**Sheets that contain antimony: calculated ionisation energy and electron affinity**

The ionisation energy and electron affinity of 8 sheets that contain antimony are tabulated below. I obtained them from calculations with r2SCAN+D4, carried out in VASP. I did not relax the structures in this step. They had been relaxed with PBE+D3(BJ) beforehand.

```
crystal               form  ionisation energy (eV)  electron affinity (eV)
BiSb3Te6          2 layers                    4.79                   4.214
BiSbTe3           2 layers                    4.94                   4.289
Sb2Te2Se      single layer                    5.01                   4.126
Sb2TeSe2          2 layers                    5.18                   4.556
BiSbTe2Se     single layer                    5.25                   4.285
Bi2Sb4Te3Se6      2 layers                    5.35                   4.647
BiSbTeSe2     single layer                    5.76                   4.578
Sb2S3         single layer                    5.96                   4.989
```

In general, a larger electron affinity goes with a higher ionisation energy in this set, with some exceptions. Not every crystal fits. Compared with Sb2Te2Se, BiSb3Te6 has a larger electron affinity (4.214 eV versus 4.126 eV) but a lower ionisation energy (4.79 eV versus 5.01 eV).